Listed are 8 crystals of the CsCl type together with their density of states near the Fermi level and lattice parameter a. The numbers come from calculations with rSCAN, run in GPAW.

```
crystal	DOS within 0.2 eV of the Fermi level (states/eV per atom)	a (Å)
HfOs	0.12	3.24
HfRu	0.20	3.23
ZnCu	0.24	2.92
ZrRu	0.28	3.25
ScAg	0.72	3.42
LuRu	0.88	3.32
ZrCu	1.37	3.25
NiPt	1.45	2.96
```

The lattice parameter a does not appear to depend in any clear way on the density of states near the Fermi level for these crystals. At 3.42 Å, ScAg tops the table in lattice parameter a, while ZnCu sits at the bottom with 2.92 Å.